### Computed density, mean nearest-neighbour distance and minimum direct gap for crystals that contain gallium

The density, mean nearest-neighbour distance and minimum direct gap shown here for 16 crystals that contain gallium were not measured but calculated, with revPBE as implemented in GPAW. The mean atomic mass given in the table was not a result of the calculations but followed directly from the chemical formula.

```
crystal,structure,density (g/cm³),mean nearest-neighbour distance (Å),minimum direct gap (eV),mean atomic mass (u)
GaBAs2,P-4m2,5.05,2.252,0.564,58
GaInN2,P3m1,6.19,2.045,0.158,53
GaInN2,R-3m,7.66,2.227,0.535,53
GaP,wurtzite,3.86,2.412,1.287,50
GaInO3,R3c,6.58,2.031,1.429,47
GaN,zinc blende,5.63,2.001,1.357,42
GaAlP2,P3m1,3.07,2.403,1.520,40
Ga2O3,R-3c,5.97,1.988,2.313,37
Ga3AlN4,P3m1,5.07,1.965,1.968,37
ScGaN2,P-4m2,4.35,2.054,2.558,36
GaBP2,P3m1,3.57,2.107,0.855,36
ScGaO3,R3c,4.80,2.012,3.452,33
ScAlGaN3,I4mm,4.99,2.065,0.933,31
ScAlGaN3,Imm2,5.01,2.102,2.026,31
NaGaF4,I-4m2,3.12,1.979,4.425,28
Al2GaN3,I-4m2,4.04,1.932,2.849,28
```

The minimum direct gap and the mean atomic mass tended to move in opposite directions: where the minimum direct gap was larger, the mean atomic mass was usually lower. This did not hold for Ga2O3 and ScAlGaN3 (I4mm). The minimum direct gap of Ga2O3, 2.313 eV, exceeded that of ScAlGaN3 (I4mm), 0.933 eV, but the mean atomic mass of Ga2O3 was higher, at 37 u against 31 u. The tendency was also broken by GaInO3, whose minimum direct gap of 1.429 eV was larger than the 0.855 eV of GaBP2, even though its mean atomic mass was higher, at 47 u compared with 36 u for GaBP2. Among these crystals, GaInN2 (P3m1) had the smallest minimum direct gap (0.158 eV) and NaGaF4 the largest (4.425 eV). Among the crystals in the table, 3 contain indium. Their mean minimum direct gap was 0.707 eV, while that of the others was 2.008 eV.

Calculations with revPBE generally overestimate volumes slightly, and the densities they give are correspondingly a little low.